# Values of volume per atom and bulk modulus for crystals of space group P3m1

The 10 crystals of space group P3m1 below are listed with their volume per atom and bulk modulus, computed by MACE-MPA-0 in MACE. Unlike the other columns, the mean atomic mass requires no calculation beyond the formula.

```json
[
  {"crystal": "Ir7SiGe", "volume per atom (Å³)": 14.95, "bulk modulus (GPa)": 263, "mean atomic mass (u)": 160.69},
  {"crystal": "MgHgSe2", "volume per atom (Å³)": 29.07, "bulk modulus (GPa)": 42, "mean atomic mass (u)": 95.71},
  {"crystal": "FeNi2Ir3Si3", "volume per atom (Å³)": 14.03, "bulk modulus (GPa)": 202, "mean atomic mass (u)": 92.68},
  {"crystal": "MgZn2Te3", "volume per atom (Å³)": 31.47, "bulk modulus (GPa)": 42, "mean atomic mass (u)": 89.64},
  {"crystal": "Zn6TeSe3S2", "volume per atom (Å³)": 23.48, "bulk modulus (GPa)": 56, "mean atomic mass (u)": 68.41},
  {"crystal": "MnMoAsP", "volume per atom (Å³)": 14.21, "bulk modulus (GPa)": 159, "mean atomic mass (u)": 64.20},
  {"crystal": "Zn5CdTeS5", "volume per atom (Å³)": 22.29, "bulk modulus (GPa)": 57, "mean atomic mass (u)": 60.60},
  {"crystal": "FeCoNi", "volume per atom (Å³)": 11.31, "bulk modulus (GPa)": 163, "mean atomic mass (u)": 57.82},
  {"crystal": "Al3Ga3AsP5", "volume per atom (Å³)": 21.33, "bulk modulus (GPa)": 86, "mean atomic mass (u)": 43.33},
  {"crystal": "AlGa2P3", "volume per atom (Å³)": 20.94, "bulk modulus (GPa)": 85, "mean atomic mass (u)": 43.23}
]
```

A larger volume per atom mostly goes with a lower bulk modulus in these crystals. An exception is Ir7SiGe: its volume per atom is larger than that of FeCoNi (14.95 Å³ against 11.31 Å³), yet its bulk modulus is higher (263 GPa against 163 GPa). Within the table, the 3 crystals that contain tellurium show a mean bulk modulus of 52 GPa, compared with 143 GPa for those that do not.